## Table of maximum gap near the Fermi level and maximum atomic spin moment: cobalt-doped crystals

I used VASP with HSE06 to calculate the maximum gap near the Fermi level and maximum atomic spin moment of the 11 cobalt-doped crystals in this table. Structure relaxation was done earlier, with r2SCAN.

| crystal | crystal structure | defect | max. gap near the Fermi level (eV) | max. spin moment of an atom (μB) |
|---|---|---|---|---|
| SnO2 | P4_2/mnm | Co-doped, cell of 24 atoms | 1.5 | 1.142 |
| Bi2SeO2 | I4/mmm | Co-doped, cell of 25 atoms | 1.2 | 1.898 |
| GaInTe2 | I4/mcm | Co-doped, cell of 32 atoms | 0.5 | 1.987 |
| BaCu2O2 | I4_1/amd | Co-doped, cell of 30 atoms | 1.8 | 1.997 |
| YCuO2 | R-3m | Co-doped, cell of 28 atoms | 3.0 | 2.028 |
| AlCuTeS | I2_12_12_1 | Co-doped, cell of 32 atoms | 1.1 | 2.415 |
| Cu2ZnSnS4 | I-4 | Co-doped, cell of 32 atoms | 1.3 | 2.500 |
| Mg2AlIN2 | I-4m2 | Co-doped, cell of 30 atoms | 2.5 | 2.575 |
| GaN | zinc blende | Co-doped, cell of 32 atoms | 1.6 | 2.924 |
| InN | wurtzite | Co-doped, cell of 36 atoms | 0.7 | 2.942 |
| MgMnCr4Se8 | F-43m | Co-doped, cell of 28 atoms | 0.9 | 4.443 |

The maximum gap near the Fermi level ranges from 0.5 eV for Co-doped GaInTe2 to 3.0 eV for Co-doped YCuO2. There is no clear tendency linking maximum gap near the Fermi level and maximum atomic spin moment among these entries. Among the entries, 4 crystals contain oxygen. Their mean maximum gap near the Fermi level is 1.9 eV, while the others average 1.2 eV.